For this exercise, 11 crystals of space group Pm were calculated with PBEsol in VASP 6.6.1, and the table gives their density and volume per atom.

```
crystal	density (g/cm³)	volume per atom (Å³)
TaNb2V3N6	8.717	9.58
LiAuH2O2	6.510	10.11
Fe6Ni2As3P	8.461	11.58
HfSi3Ge2N8	5.116	12.06
Ti2Co3PtSi2	8.639	12.59
BiSbAs2O8	5.736	14.68
Co2Ag2SiGe3	8.121	14.81
Ga2AsN	5.740	16.52
ZrSi5Ge4C2	4.531	16.68
Al5InAs6	4.081	23.71
GaIn7Sb2As6	5.603	29.02
```

On the whole, the volume per atom decreases as the density increases. Check Ti2Co3PtSi2 and LiAuH2O2 for yourself. Ti2Co3PtSi2 has the higher density (8.639 g/cm³, against 6.510 g/cm³ for LiAuH2O2), yet its volume per atom (12.59 Å³) is larger than that of LiAuH2O2 (10.11 Å³). The higher density of Ti2Co3PtSi2 comes from its mean atomic mass of 65 u, against 40 u for LiAuH2O2. This holds even though each atom in Ti2Co3PtSi2 occupies more volume. Another exception is found when we compare Co2Ag2SiGe3 with HfSi3Ge2N8. The density of Co2Ag2SiGe3 is higher, 8.121 g/cm³ against 5.116 g/cm³, but its volume per atom is larger: 14.81 Å³ for Co2Ag2SiGe3 and 12.06 Å³ for HfSi3Ge2N8. Why is Co2Ag2SiGe3 denser than HfSi3Ge2N8 when its atoms take up more room? Its atoms are heavier on average, 72 u against 37 u, and that accounts for the difference. The density ranges from 4.081 g/cm³ for Al5InAs6 up to 8.717 g/cm³ for TaNb2V3N6.